Crystals that contain magnesium: onset of strong absorption and effective hole mass

Each row of the table is one of 19 crystals that contain magnesium. The columns give the onset of strong absorption and effective hole mass. All entries were obtained with r2SCAN in VASP 6.6.1.

\begin{tabular}{lrrr}
\hline
crystal & structure & onset of absorption above 10 per μm (eV) & hole mass (mₑ) \\
\hline
MgGe2SeS2 & I4/mmm & 1.1 & 0.103 \\
CaMg2SbN & P4/mmm & 1.5 & 0.135 \\
MgPbP2 & I-42d & 1.6 & 0.214 \\
MgSn2SeS2 & I4/mmm & 1.7 & 0.200 \\
MgAg2SnSe4 & I-4 & 1.8 & 0.308 \\
MgAg2GeSe4 & I-4 & 1.9 & 0.382 \\
CaMg2PN & P4/mmm & 1.9 & 0.203 \\
MgAs3P & Pc & 2.0 & 0.309 \\
MgAs2P2 & P2\_1/c & 2.1 & 0.301 \\
MgPb2SeS2 & I4/mmm & 2.4 & 0.422 \\
Mg3BeGe4P8 & C2 & 2.4 & 0.321 \\
Mg4ZnHgO6 & P-3m1 & 2.5 & 1.288 \\
MgGeP2 & I-42d & 2.5 & 0.299 \\
MgBe3Ge4P8 & C2 & 2.7 & 0.313 \\
MgSiP2 & I-42d & 3.1 & 0.370 \\
Mg2Zn3TeS4 & R3m & 3.9 & 0.422 \\
MgSe & rock salt & 4.3 & 0.403 \\
Mg4SeO3 & Pm-3m & 5.2 & 0.686 \\
MgO & rock salt & 6.4 & 0.897 \\
\hline
\end{tabular}

Crystals with a higher onset of strong absorption mostly have a larger effective hole mass as well. MgGeP2 and MgAg2GeSe4 go against this tendency. MgGeP2 has the higher onset of strong absorption, 2.5 eV against 1.9 eV. Yet its effective hole mass is smaller, 0.299 mₑ against 0.382 mₑ.